### Crystals of space group Pm that contain arsenic compared by band gaps

Using MS2 in GPAW, we obtained the band gaps of 12 crystals of space group Pm that contain arsenic. The table shows them. The crystal structures were relaxed with PBEsol beforehand. Mean atomic masses are taken from the formula alone.

| crystal | mean atomic mass (u) | band gap (eV) |
|---|---|---|
| AlGaIn3As2P3 | 68.4 | 0.613 |
| AlGa7Sb2As6 | 75.5 | 0.145 |
| Ga3InAs2N2 | 62.7 | 0.000 |
| Ga2In2As3P | 78.1 | 0.511 |
| Al3GaSb2As2 | 68.0 | 0.879 |
| Al8As5P3 | 42.7 | 1.655 |
| Ga3In3Sb2As4 | 91.4 | 0.000 |
| Ga5InSb2AsP3 | 72.9 | 0.617 |
| Al3GaSbAs2P | 56.7 | 0.871 |
| Ga5InSbAs2P3 | 69.0 | 0.656 |
| Al4SbAs2P | 51.3 | 1.302 |
| Al2GaIn2As2P3 | 59.6 | 1.098 |

The mean band gap is 0.915 eV among the 8 crystals that contain phosphorus and 0.256 eV among the remaining ones. Mean atomic mass and band gap mostly run in opposite directions. A higher mean atomic mass usually comes with a smaller band gap. Ga5InSb2AsP3 and Ga3InAs2N2 go against this trend. The mean atomic mass of Ga5InSb2AsP3 is higher (72.9 u against 62.7 u). Yet its band gap is larger: 0.617 eV against 0.000 eV.

Calculations of this kind cannot confirm that each crystal can be made. Some of them exist only on paper.